# Formation energy, elastic constant C12, Young's modulus and elastic constant C13 of crystals that contain nickel from calculation

Here I collect 7 crystals that contain nickel and give their formation energy, elastic constant C12, Young's modulus and elastic constant C13, each calculated with PET-OMat-S using UPET.

<table>
<tr><th>crystal</th><th>formation energy (eV/atom)</th><th>C12 (GPa)</th><th>Young's modulus (GPa)</th><th>C13 (GPa)</th></tr>
<tr><td>Co2Ni (I4/mmm)</td><td>0.0038</td><td>54</td><td>242</td><td>135.0</td></tr>
<tr><td>MnFe2Ni9 (P-3m1)</td><td>-0.1020</td><td>116</td><td>240</td><td>88.7</td></tr>
<tr><td>FeCoNiPt (P4/mmm)</td><td>-0.1118</td><td>133</td><td>236</td><td>159.7</td></tr>
<tr><td>MnFe2Ni5Pd4 (P4mm)</td><td>-0.0863</td><td>80</td><td>197</td><td>94.4</td></tr>
<tr><td>Fe5Co6NiPt2 (P4mm)</td><td>-0.0561</td><td>148</td><td>187</td><td>166.3</td></tr>
<tr><td>NiW2 (I4/mmm)</td><td>0.2699</td><td>248</td><td>161</td><td>202.9</td></tr>
<tr><td>CaZnNiP2 (I-4m2)</td><td>-0.6076</td><td>44</td><td>75</td><td>59.0</td></tr>
</table>

On the whole, the formation energy is higher where the elastic constant C13 is higher, though not in every case. The tendency does not hold for FeCoNiPt and MnFe2Ni5Pd4. The elastic constant C13 of FeCoNiPt is 159.7 GPa and that of MnFe2Ni5Pd4 is 94.4 GPa, but the formation energy of FeCoNiPt, -0.1118 eV/atom, is lower than the -0.0863 eV/atom of MnFe2Ni5Pd4. I find the highest formation energy for NiW2, 0.2699 eV/atom, and the lowest for CaZnNiP2, -0.6076 eV/atom.